# Computed values of mean nearest-neighbour distance and minimum direct gap across films with (001) faces

Listed below are 7 films with (001) faces together with their mean nearest-neighbour distance and minimum direct gap. Each value is the result of a PBEsol calculation performed in Quantum ESPRESSO.

| crystal | crystal structure | film | mean nearest-neighbour distance (Å) | minimum direct gap (eV) |
|---|---|---|---|---|
| LiNbO3(001) | C2/c | 19.6 Å | 1.9009 | 2.773 |
| AlGaInN3(001) | P2_1 | 9.8 Å | 1.9022 | 1.613 |
| TiO2(001) | I4_1/amd | 12.0 Å | 1.9277 | 1.821 |
| ScN(001) | rock salt | 4.5 Å | 2.1141 | 0.400 |
| Ba2ZrO4(001) | I4/mmm | 20.2 Å | 2.2607 | 3.085 |
| CdS2(001) | Pa-3 | 9.4 Å | 2.2646 | 1.383 |
| CaCl2(001) | Pnnm | 6.2 Å | 2.6136 | 4.879 |

The mean nearest-neighbour distance and the minimum direct gap do not appear to be related in any systematic way here. The minimum direct gap ranges from 0.400 eV for ScN(001) to 4.879 eV for CaCl2(001).